Minimum direct gap and volume per atom of crystals of space group Imm2

These are calculated values, not measured ones: minimum direct gap and volume per atom for 6 crystals of space group Imm2, computed with r2SCAN+D4 using VASP.

| crystal | minimum direct gap (eV) | volume per atom (Å³) |
|---|---|---|
| GaB3N4 | 2.6 | 10.4 |
| GaB7N8 | 2.2 | 9.8 |
| Al2GaAs2P | 2.1 | 21.8 |
| AgNO2 | 1.7 | 12.9 |
| Zn3Cd2TeSe4 | 1.1 | 26.0 |
| Cd3TeSeS | 1.0 | 29.3 |

The extremes of the volume per atom are Cd3TeSeS at 29.3 Å³ and GaB7N8 at 9.8 Å³. The volume per atom and the minimum direct gap tend to move in opposite directions in this table. GaB3N4 has a larger volume per atom than GaB7N8 (10.4 Å³ vs. 9.8 Å³), yet the minimum direct gap of GaB3N4 is larger: 2.6 eV vs. 2.2 eV. Of these crystals, 3 contain nitrogen. Their mean volume per atom is 11.0 Å³, while the others have a mean of 25.7 Å³.

These results do not establish that all the crystals can be made, and some of them have only been described on paper.